For 15 crystals of space group Amm2 that contain zinc we list here the density, formation energy and band gap, which were obtained from calculations with PBEsol, carried out in GPAW 26.7.0.

```
crystal        density (g/cm³)  formation energy (eV/atom)  band gap (eV)
Ca4Mg7Zn                   2.1                     -0.1248           0.00
Mg2Zn2SeS3                 3.4                     -1.0564           2.12
MgZn                       4.1                     -0.0353           0.00
Zn3CdS4                    4.2                     -0.7189           1.76
Sr3ZnHF7                   4.3                     -3.0623           2.81
Zn3CdSe4                   5.2                     -0.5809           1.02
Zn4TeSe3                   5.5                     -0.5818           0.74
Zn4In2CuAgSe8              5.6                     -0.5171           0.30
Zn3CdO4                    5.8                     -1.2970           0.27
Zn4AlGa7                   6.0                      0.0148           0.00
ZnSn5BiAsP2                6.5                      0.1389           0.00
Sc2Zn2CdPd                 7.0                     -0.4678           0.00
Zn3Ga2Cd3                  7.8                      0.0995           0.00
ZnHg5BiAsP2                9.5                      0.1598           0.00
Ta6ZnBeGa2                13.8                     -0.1876           0.00
```

- The formation energies range from -3.0623 eV/atom for Sr3ZnHF7 up to 0.1598 eV/atom for ZnHg5BiAsP2.
- The formation energy broadly moves against the band gap, so that crystals whose band gap is larger tend to have a formation energy that is lower.
- The tendency does not hold everywhere. Compared with Zn3CdO4, Zn3CdSe4 has the larger band gap (1.02 eV against 0.27 eV) but a formation energy that is higher, -0.5809 eV/atom against -1.2970 eV/atom.
- The series Zn3CdO4 -1.2970 eV/atom, Zn3CdS4 -0.7189 eV/atom, Zn3CdSe4 -0.5809 eV/atom differs only in one element, taken from successively lower rows of the same group, and the formation energy grows at every step.

Band gaps calculated with PBEsol are usually smaller than measured ones.